### Computed values for crystals of space group P4/mmm: Young's modulus, bulk modulus and density

Calculations with PBE in Quantum ESPRESSO 7.5 give the Young's modulus, bulk modulus and density for each of the 9 crystals of space group P4/mmm in the table.

```
crystal    Young's modulus (GPa)  bulk modulus (GPa)  density (g/cm³)
Na2HF                      57.21               33.05            2.021
Mg3ZnO4                   248.45              153.53            4.298
LaSnPb2                    56.54               49.44            9.316
MgCdO2                    166.64              135.61            5.850
Cs5ICl4                    11.31                9.35            3.372
Rb5ICl4                    12.64               10.76            2.905
NbAlPb2O6                 244.56              169.93            8.338
CsTlIBr                    13.00               11.13            4.566
IrRu                      551.55              331.50           17.253
```

No crystal in the table has a density above that of IrRu, which is 17.253 g/cm³, and none has one below that of Na2HF, which is 2.021 g/cm³. Crystals with a higher bulk modulus tend to have a higher density as well, though not without exception. Compare Na2HF with Cs5ICl4: the bulk modulus is higher for Na2HF (33.05 GPa) than for Cs5ICl4 (9.35 GPa), while the density of Na2HF (2.021 g/cm³) is lower than that of Cs5ICl4 (3.372 g/cm³). This is an exception to the tendency. Mg3ZnO4 and LaSnPb2 also go against the tendency. The bulk modulus of Mg3ZnO4 is higher, 153.53 GPa compared with 49.44 GPa, but its density is lower, with 4.298 g/cm³ against 9.316 g/cm³ for LaSnPb2.